**Change in volume per atom and distance to the site's neighbours in germanium-doped crystals**

What follows is a table of 10 germanium-doped crystals. For each, the change in volume per atom and distance to the site's neighbours come from calculations with PET-OMat-S+D3(BJ), carried out in UPET.

<table>
<tr><th>crystal</th><th>crystal structure</th><th>defect</th><th>change in volume (%)</th><th>mean distance to neighbours (Å)</th></tr>
<tr><td>TiO2</td><td>I4_1/amd</td><td>Ge-doped, cell of 30 atoms</td><td>5.0</td><td>2.4497</td></tr>
<tr><td>AlGaCu2S4</td><td>I-4</td><td>Ge-doped, cell of 32 atoms</td><td>0.9</td><td>2.3633</td></tr>
<tr><td>Ga4Te2SeS</td><td>P3m1</td><td>Ge-doped, cell of 32 atoms</td><td>0.8</td><td>2.5008</td></tr>
<tr><td>Si5SnC6</td><td>P3m1</td><td>Ge-doped, cell of 48 atoms</td><td>0.6</td><td>1.9744</td></tr>
<tr><td>GaAlP2</td><td>R3m</td><td>Ge-doped, +4.5% biaxial strain in the (0001) plane, cell of 28 atoms</td><td>0.5</td><td>2.4501</td></tr>
<tr><td>AlGa2As3</td><td>Imm2</td><td>Ge-doped, −1% biaxial strain in the (001) plane, cell of 30 atoms</td><td>0.2</td><td>2.4077</td></tr>
<tr><td>AsPO4</td><td>Pnma</td><td>Ge-doped, cell of 48 atoms</td><td>0.1</td><td>1.7685</td></tr>
<tr><td>Al3Tl3TeSe5</td><td>Cm</td><td>Ge-doped, cell of 36 atoms</td><td>0.0</td><td>2.6601</td></tr>
<tr><td>AgBiSCl2</td><td>Cmcm</td><td>Ge-doped, cell of 30 atoms</td><td>-1.5</td><td>2.9619</td></tr>
<tr><td>In2O3</td><td>R-3c</td><td>Ge-doped, cell of 30 atoms</td><td>-1.6</td><td>1.9977</td></tr>
</table>

The largest distance to the site's neighbours belongs to Ge-doped AgBiSCl2 (2.9619 Å), while Ge-doped AsPO4 has the smallest (1.7685 Å). There is no evident pattern connecting the change in volume per atom with the distance to the site's neighbours among these crystals.